## Computed maximum zone-centre phonon frequency without LO shift, volume per atom and density for a set of crystals of the CsCl type that contain iridium

Calculations with PBEsol, carried out in VASP, gave the maximum zone-centre phonon frequency without LO shift, volume per atom and density of 8 crystals of the CsCl type that contain iridium shown in the table. The mean atomic mass in the table was obtained from the chemical formula and was not a result of the calculations.

| crystal | max. phonon at Γ, no LO shift (cm⁻¹) | volume per atom (Å³) | mean atomic mass (u) | density (g/cm³) |
|---|---|---|---|---|
| ScIr | 214 | 16.256 | 118.59 | 12.113 |
| IrSi | 192 | 13.236 | 110.15 | 13.820 |
| GaIr | 179 | 13.790 | 130.97 | 15.771 |
| InIr | 163 | 16.587 | 153.52 | 15.369 |
| IrPb | 103 | 18.775 | 199.71 | 17.663 |
| LuIr | 133 | 18.225 | 183.59 | 16.728 |
| AlIr | 294 | 13.379 | 109.60 | 13.603 |
| CuIr | 252 | 12.718 | 127.88 | 16.697 |

The maximum zone-centre phonon frequency without LO shift tended to be lower where the volume per atom was larger, with some exceptions. Compared with IrSi, ScIr had a larger volume per atom (16.256 Å³ against 13.236 Å³) but a higher maximum zone-centre phonon frequency without LO shift (214 cm⁻¹ against 192 cm⁻¹), contrary to the trend. The crystals IrSi and AlIr had nearly the same volume per atom (13.236 Å³ and 13.379 Å³) but clearly different values of maximum zone-centre phonon frequency without LO shift (192 cm⁻¹ and 294 cm⁻¹).